### Overview of density and formation energy in crystals of four elements

We ran PET-OMAD-S calculations in UPET 0.3.1 for 13 crystals of four elements, and the table shows the resulting density and formation energy. The mean atomic mass column needs no calculation of its own, since the formula fixes it.

```
crystal     structure  mean atomic mass (u)  density (g/cm³)  formation energy (eV/atom)
Al2GaIn2N5        R3m                    42            5.579                      -0.624
GeBi2Te3Se       Imm2                   136            7.147                      -0.106
MgBe2PN          C2/m                    17            2.697                      -0.592
AlGaBiAs         Pmm2                    95            5.843                      -0.085
Sn4TeSeS2          Pm                    93            5.901                      -0.404
GeSnPb3C3        P3m1                   106            8.559                       1.165
Ge4SnTe4Se        R3m                   100            6.331                      -0.166
Cd6Te2SeS3       P31m                    92            5.412                      -0.503
Li4In2SbAs       Pmma                    57            5.095                      -0.364
Tl2SnPbTe4       C2/m                   156            8.093                      -0.261
AlGa2In3N6       P3m1                    50            6.206                      -0.372
AlGaInN3         P3m1                    42            5.659                      -0.623
Zn3GaPt3Sn       Amm2                   121           13.127                      -0.353
```

There is a general trend in the table for the formation energy to be higher where the mean atomic mass is higher. The trend does not hold for Tl2SnPbTe4 and AlGaBiAs. Tl2SnPbTe4 has a higher mean atomic mass than AlGaBiAs (156 u and 95 u). Its formation energy of -0.261 eV/atom is still lower than the -0.085 eV/atom of AlGaBiAs.

These calculations cover properties, not whether a crystal can be made, and some of the crystals listed are purely hypothetical.